Films that contain selenium compared by surface energy and work function

The table lists surface energy and work function for 9 films that contain selenium. All values were calculated with PBEsol in Quantum ESPRESSO.

| crystal | crystal structure | film | surface energy (J/m²) | work function (eV) |
|---|---|---|---|---|
| VSe(11-20) | NiAs type | 7.3 Å | 0.82 | 4.4 |
| Cu3Se2(100) | P-42_1m | 6.2 Å | 1.16 | 5.4 |
| PdSe2(001) | Pa-3 | 9.5 Å | 0.35 | 4.8 |
| VSbSe4(110) | Imma | 7.7 Å | 0.21 | 5.2 |
| LiCoSeO(11-20) | R3m | 6.3 Å | 0.79 | 4.1 |
| TiCrSe2(11-20) | P-3m1 | 5.4 Å | 0.86 | 4.2 |
| YSe(001) | rock salt | 11.4 Å | 0.53 | 2.9 |
| CdSe(110) | rock salt | 12.0 Å | 0.55 | 5.0 |
| Cr3Te2Se(11-20) | P-6m2 | 7.6 Å | 0.45 | 4.3 |

Knowing the work function of a crystal here does not help predict its surface energy. Of all the crystals here, Cu3Se2(100) has the largest work function. Its value is 5.4 eV. The smallest work function is that of YSe(001), 2.9 eV.